Crystals of three elements and their minimum direct gaps

I calculated the minimum direct gaps of 8 crystals of three elements with PBEsol, running VASP 6.6.1, and set out the values in the table below. I have included the mean atomic mass for reference. It is taken from the formula, not computed.

| crystal | structure | mean atomic mass (u) | minimum direct gap (eV) |
|---|---|---|---|
| AlBAs2 | P3m1 | 46.9 | 0.17 |
| Ag2HgI4 | I-4 | 132.0 | 1.10 |
| Zn5Se4S | I-4m2 | 67.5 | 1.34 |
| HfGe3O8 | Cmmm | 43.7 | 1.87 |
| GaAl3N4 | Pmn2_1 | 25.8 | 3.34 |
| LiNbO3 | P2_1/c | 29.6 | 3.44 |
| ZrTi2O6 | C2 | 31.4 | 3.85 |
| CsAsF6 | R-3m | 40.2 | 5.44 |

- By and large, minimum direct gap and mean atomic mass run against each other in this table.
- A counterexample: CsAsF6 (minimum direct gap 5.44 eV, mean atomic mass 40.2 u) and GaAl3N4 (minimum direct gap 3.34 eV, mean atomic mass 25.8 u). The minimum direct gap of CsAsF6 is larger, yet its mean atomic mass is higher.
- Of the crystals in the table, CsAsF6 has the largest minimum direct gap, 5.44 eV, and AlBAs2 the smallest, 0.17 eV.